Calculated band gaps of crystals of space group Amm2

For 13 crystals of space group Amm2, the band gaps were determined by calculation. The method was AM05 and the code was Quantum ESPRESSO. All structures had been optimised with PBEsol before the present calculations. The column for mean atomic mass is taken from the formula and is not a result of the calculations.

```
crystal      band gap (eV)  mean atomic mass (u)
FeCoB2               0.000                    34
BeSiCO               0.625                    16
FeNiB2               0.000                    34
Ba2SrTi3O9           2.032                    43
Ba2TiSnO6            2.123                    54
Zr3HfS8              0.760                    59
PdPt3Ir2Si3          0.000                   129
FePtB2               0.000                    68
W2Si3Ge              0.000                    87
ZrTiPb2O6            2.728                    65
HfPbO3               2.605                    87
Zr3HfO8              4.089                    48
Co2PdPt3Si3          0.000                    99
```

Among the 6 crystals that contain oxygen, the mean band gap is 2.367 eV. The remaining crystals have a mean of 0.109 eV. The data provide no clear evidence of a correlation between the mean atomic mass and the band gap.